This table contains calculated values of density and volume per atom for 11 elemental crystals. All calculations were done in the unnamed code using PBEsol.

| crystal | structure | density (g/cm³) | volume per atom (Å³) |
|---|---|---|---|
| Cs | bcc | 2.0 | 108.39 |
| Sb | I4_132 | 3.2 | 63.57 |
| In | fcc | 7.4 | 25.62 |
| Zr | P6_3/mmc | 5.9 | 25.53 |
| S | diamond | 2.3 | 22.92 |
| Ge | fcc | 6.5 | 18.57 |
| Au | P6_3/mmc | 19.2 | 17.02 |
| Pt | Fmmm | 20.7 | 15.63 |
| Tc | fcc | 11.4 | 14.07 |
| Cu | Cmce | 8.9 | 11.89 |
| Ni | fcc | 9.4 | 10.38 |

- There is a tendency for the volume per atom to be smaller in crystals whose density is higher.
- The trend is broken by Au and Cu. With 19.2 g/cm³, Au has a higher density than Cu with 8.9 g/cm³, but the volume per atom of Au (17.02 Å³) is larger than that of Cu (11.89 Å³).
- The atoms of Au are heavier on average than those of Cu (197 u against 64 u). This is why Au is denser despite taking up more volume per atom.
- The density ranges from 2.0 g/cm³ for Cs to 20.7 g/cm³ for Pt.